We start from a table of 11 germanium vacancies in crystals that contain carbon. The columns give the outward shift of the neighbours, maximum shift of a host atom and defect formation energy, which were obtained from PBEsol calculations run in VASP 6.6.1.

\begin{tabular}{lrrrrr}
\hline
crystal & crystal structure & defect & mean outward shift of neighbours (Å) & max. shift of a host atom (Å) & defect formation energy (eV) \\
\hline
Si2GeC & R3m & Ge vacancy (site 2 of 2), cell of 31 atoms & -0.5 & 0.591 & -1.07 \\
Si3Ge3C2 & R3m & Ge vacancy (next to 1 C), cell of 31 atoms & 0.1 & 0.559 & -0.59 \\
Si3Ge2SnC2 & R3m & Ge vacancy (3-fold site), cell of 31 atoms & -0.5 & 0.491 & 1.20 \\
Si3GeSnC3 & P3m1 & Ge vacancy, −1.5\% biaxial strain in the (0001) plane, cell of 31 atoms & -0.4 & 0.459 & -2.30 \\
Si2GeSnC2 & Cm & Ge vacancy, cell of 35 atoms & -0.2 & 0.459 & 0.87 \\
Si4GeC3 & Amm2 & Ge vacancy, cell of 31 atoms & -0.3 & 0.456 & -0.71 \\
Si4GeC & P3m1 & Ge vacancy, cell of 23 atoms & 0.2 & 0.412 & 3.25 \\
Si3Ge3SnC & P3m1 & Ge vacancy (site 2 of 3), cell of 31 atoms & -0.3 & 0.412 & 2.70 \\
Ge2Sn5C3 & P3m1 & Ge vacancy (site 1 of 2), cell of 29 atoms & -0.4 & 0.412 & -1.18 \\
GeC & R3m & Ge vacancy (site 4 of 5), cell of 29 atoms & 0.2 & 0.182 & 7.08 \\
Cr2GeC & P6\_3/mmc & Ge vacancy, cell of 31 atoms & 0.0 & 0.059 & 1.29 \\
\hline
\end{tabular}

As a rule, defect formation energy and outward shift of the neighbours move together in this table. A higher defect formation energy tends to come with a larger outward shift of the neighbours, though not in every case. An exception appears with the Ge vacancy in Si3Ge3SnC and the Ge vacancy in Si3Ge3C2. Although the Ge vacancy in Si3Ge3SnC has the higher defect formation energy (2.70 eV against -0.59 eV), its outward shift of the neighbours of -0.3 Å is smaller than the 0.1 Å of the Ge vacancy in Si3Ge3C2. Here is one more exception to the tendency. Compare the Ge vacancy in Si3Ge2SnC2 (defect formation energy: 1.20 eV, outward shift of the neighbours: -0.5 Å) with the Ge vacancy in Si4GeC3 (defect formation energy: -0.71 eV, outward shift of the neighbours: -0.3 Å). Of the two, the Ge vacancy in Si3Ge2SnC2 has the higher defect formation energy, but its outward shift of the neighbours is smaller. Of all the crystals listed, the Ge vacancy in GeC has the highest defect formation energy, 7.08 eV, while the Ge vacancy in Si3GeSnC3 has the lowest, -2.30 eV. The defects are neutral, and their energies are for atoms exchanged with the pure elements.